# Films that contain gold: mean nearest-neighbour distance and surface energy

The table below lists the mean nearest-neighbour distance and surface energy of 13 films that contain gold, all calculated with MACE-MPA-0 in MACE.

```
crystal             crystal structure    film  mean nearest-neighbour distance (Å)  surface energy (J/m²)
Ta8Au(110)                     I4/mmm  13.6 Å                               2.8348                    2.6
Ni6Cu2AuSn3(10-10)              P-3m1   3.6 Å                               2.4531                    1.3
MgAlAu2(10-10)               P6_3/mmc   7.6 Å                               2.6560                    1.1
YAuSn(10-10)                   P6_3mc   8.2 Å                               2.8693                    1.1
Ni2AuSn(001)                     Cmcm   8.6 Å                               2.6243                    1.0
In2Ni2Au(11-20)                  P3m1   8.6 Å                               2.6065                    0.9
AgAu(101)                      P4/mmm   9.6 Å                               2.9278                    0.7
GaAu(001)                        Pnma  12.9 Å                               2.6500                    0.6
Li2AuP(0001)                 P6_3/mmc   3.9 Å                               2.5036                    0.5
InAu3Sb2(110)                  I4/mmm   5.6 Å                               2.7790                    0.4
AuSb2(001)                       Pa-3   6.8 Å                               2.7546                    0.4
AuBi2(111)                   fluorite   4.1 Å                               3.0112                    0.3
AuW(110)                    CsCl type  13.6 Å                               2.7330                   −0.1
```

AuBi2(111) has the largest mean nearest-neighbour distance in the table, at 3.0112 Å, and Ni6Cu2AuSn3(10-10) has the smallest mean nearest-neighbour distance, at 2.4531 Å. For this set of crystals there is no obvious connection between the mean nearest-neighbour distance and the surface energy.